**Point defects in crystals that contain nitrogen: maximum shift of a host atom and maximum atomic spin moment**

Here we look at 8 point defects in crystals that contain nitrogen. For each one, r2SCAN calculations in VASP gave the maximum shift of a host atom and maximum atomic spin moment shown in the table.

\begin{tabular}{lrrrr}
\hline
crystal & crystal structure & defect & max. shift of a host atom (Å) & max. spin moment of an atom (μB) \\
\hline
Li2MnN2 & P-3m1 & Mn vacancy, cell of 44 atoms & 0.253 & 2.961 \\
Zr3Sn3N8 & R-3m & Zr vacancy (6-fold site), cell of 27 atoms & 0.132 & 0.401 \\
YSc2InN4 & I4/mmm & Y vacancy, cell of 31 atoms & 0.091 & 0.329 \\
AlGaB2N4 & Amm2 & N vacancy (next to 2 B), cell of 31 atoms & 0.283 & 0.173 \\
YScN2 & P4/mmm & N interstitial, cell of 33 atoms & 0.622 & 0.178 \\
BaC2S2N2 & C2/c & N vacancy, cell of 27 atoms & 0.756 & 0.339 \\
GaAlN2 & Cm & N vacancy (site 2 of 6), cell of 35 atoms & 0.119 & 0.172 \\
Al5GaN6 & P31m & N vacancy (site 1 of 3), cell of 35 atoms & 0.084 & 0.205 \\
\hline
\end{tabular}

Start with the extremes: the maximum atomic spin moment is largest for the Mn vacancy in Li2MnN2, at 2.961 μB, and smallest for the N vacancy in GaAlN2, at 0.172 μB. There is no clear tendency between maximum atomic spin moment and maximum shift of a host atom among these crystals.